Effective hole mass and band gap for a set of crystals that contain yttrium

We calculated the effective hole mass and band gap for 7 crystals that contain yttrium using r2SCAN in VASP, and the results are gathered in the table. Structures were relaxed with PBE first, and the properties were then calculated on those fixed structures with a different method. Keep in mind that the mean atomic mass is simply worked out from the formula and is not an output of the calculations.

| crystal | structure | mean atomic mass (u) | hole mass (mₑ) | band gap (eV) |
|---|---|---|---|---|
| YAlBN3 | P3m1 | 28.12 | 1.1 | 1.747 |
| Y3Sc2Al2N7 | R3m | 36.33 | 0.5 | 0.550 |
| YNbO4 | P-4m2 | 40.97 | 1.4 | 2.069 |
| YGaO3 | R3c | 41.33 | 2.7 | 4.092 |
| YGaN2 | R-3m | 46.66 | 0.7 | 2.060 |
| Y6TaNbO14 | C2/m | 46.88 | 1.8 | 3.388 |
| Y2ScInN4 | R-3m | 49.20 | 0.6 | 1.240 |

The largest band gap in the table belongs to YGaO3, at 4.092 eV. At the other end, Y3Sc2Al2N7 has the smallest band gap, at 0.550 eV. The effective hole mass mostly follows the band gap. Crystals whose band gap is larger generally show a larger effective hole mass. Compare YGaN2 with YAlBN3. The band gap is 2.060 eV for YGaN2 and 1.747 eV for YAlBN3, so YGaN2 has the larger band gap. Even so, its effective hole mass is smaller: 0.7 mₑ against 1.1 mₑ. A mean band gap of 3.183 eV is found for the 3 crystals that contain oxygen, against 1.399 eV for the remaining ones.